Computed mean nearest-neighbour distance and density for crystals that contain niobium

Below are 10 crystals that contain niobium with their mean nearest-neighbour distance and density. The values come from calculations with PBE, run in GPAW 26.7.0. The mean atomic mass is fixed by the formula. It is not an output of the calculations.

```
crystal,structure,mean nearest-neighbour distance (Å),mean atomic mass (u),density (g/cm³)
NbSi3C4,P3m1,1.928,28,4.08
TaNbV2O10,Amm2,1.775,38,3.99
NbC2,P6/mmm,2.020,39,7.20
RbNbO3,P4mm,2.097,45,4.44
Nb2MnSi6,C222,2.523,45,5.46
TiTaNbN3,Imm2,2.151,61,9.68
NbWSi3Ge,P4mm,2.656,72,8.20
TiTaNb2Co8,P3m1,2.489,74,9.71
NbW2C3,P-3m1,2.187,83,12.83
Ta5NbC6,P-6,2.171,89,12.09
```

In general, the larger the mean nearest-neighbour distance, the higher the mean atomic mass. This does not hold for Nb2MnSi6 and Ta5NbC6. Nb2MnSi6 has the larger mean nearest-neighbour distance of the two, 2.523 Å against 2.171 Å. Its mean atomic mass of 45 u is lower than the 89 u of Ta5NbC6. NbWSi3Ge and NbW2C3 break the tendency too. NbWSi3Ge has the larger mean nearest-neighbour distance, 2.656 Å against 2.187 Å. Yet its mean atomic mass is lower: 72 u against 83 u. TiTaNbN3 and Ta5NbC6 nearly match in mean nearest-neighbour distance, at 2.151 Å and 2.171 Å. They differ clearly in mean atomic mass, at 61 u and 89 u. At 2.656 Å, the mean nearest-neighbour distance of NbWSi3Ge is the largest here. The mean nearest-neighbour distance of TaNbV2O10, 1.775 Å, is the smallest.